This table holds the work function and density of states near the Fermi level for 10 films with (11-20) faces. None of it is measured: the numbers were computed with PBEsol, using GPAW 26.7.0. We did not relax the structures again here. They come from an earlier relaxation with PBE.

| crystal | crystal structure | film | work function (eV) | DOS within 0.2 eV of the Fermi level (states/eV per atom) |
|---|---|---|---|---|
| CoPt(11-20) | R-3m | 5.4 Å | 4.99 | 1.31 |
| Co2PBr(11-20) | P-6m2 | 9.8 Å | 4.93 | 0.93 |
| PdSe(11-20) | NiAs type | 3.9 Å | 4.79 | 1.00 |
| Cu2Pt(11-20) | CdI2 type | 6.7 Å | 4.75 | 0.61 |
| WN(11-20) | WC type | 8.6 Å | 4.61 | 0.51 |
| TaN(11-20) | – | 10 Å, Ta at the surface | 4.49 | 0.43 |
| CuAuSn2(11-20) | P-3m1 | 4.3 Å | 4.48 | 0.50 |
| YGa2(11-20) | P6/mmm | 10.6 Å | 4.36 | 0.72 |
| Cu(11-20) | hcp | 3.8 Å | 4.24 | 0.28 |
| ZrTe(11-20) | WC type | 15.2 Å | 3.70 | 0.51 |

There is a rough trend in the table: a larger work function mostly comes with a higher density of states near the Fermi level. For WN(11-20) and YGa2(11-20) the rule breaks down. The work function is 4.61 eV for WN(11-20) and 4.36 eV for YGa2(11-20), while the density of states near the Fermi level is 0.51 states/eV per atom for WN(11-20) and 0.72 states/eV per atom for YGa2(11-20), so the density of states near the Fermi level of WN(11-20) is lower.